The band gap and effective hole mass in this table belong to 6 crystals that contain phosphorus and result from calculations with PBE in CP2K 2026.2. The crystal structures were relaxed with rev-vdW-DF2 before these calculations. The mean atomic mass is not a result of the calculations. It follows directly from the formula.

```
crystal    structure  band gap (eV)  mean atomic mass (u)  hole mass (mₑ)
Al2PCl         P-6m2           0.79                 30.10             0.8
In2PCl         P-6m2           0.64                 74.02             1.3
Ga2PCl         P-6m2           0.80                 51.47             1.0
PtSnP2Se6         C2           0.57                 84.96             1.9
Ga2PBr         P-6m2           0.92                 62.58             0.9
GaBP2          P-6m2           0.82                 35.62             0.7
```

Sort the table by band gap, and the effective hole mass mostly decreases along it. Ga2PCl and Al2PCl go against the tendency. The band gap of Ga2PCl is larger (0.80 eV, compared with 0.79 eV), and still its effective hole mass is larger: 1.0 mₑ compared with 0.8 mₑ. The 3 crystals that contain gallium have a mean band gap of 0.85 eV. The others average 0.67 eV.

Measured band gaps are usually larger than those that PBE gives.